We calculated elastic constant C12, density and elastic constant C44 for 7 crystals that contain rhodium with PET-OMat-S. UPET was used for all runs. The results are listed below.

```
crystal     structure  C12 (GPa)  density (g/cm³)  C44 (GPa)
Cs4AgRhC4       P-3m1       19.0             4.30        2.3
Cu2RhIr          P3m1      149.7            13.15       67.8
NiRh2Ge3        P-3m1      150.2             9.37        1.7
InRh        CsCl type      136.4            10.65       71.2
CoNi2Cu2Rh       P3m1      130.3             9.49       66.8
Al6CoRh         P-6m2      139.4             4.51       46.9
Co2RhW         P4/mmm      212.5            13.33      178.6
```

Crystals with a higher density mostly have a higher elastic constant C44 as well. Cu2RhIr and InRh go against this tendency. Cu2RhIr has the higher density of the two (13.15 g/cm³ against 10.65 g/cm³). Yet its elastic constant C44 is lower: 67.8 GPa against 71.2 GPa.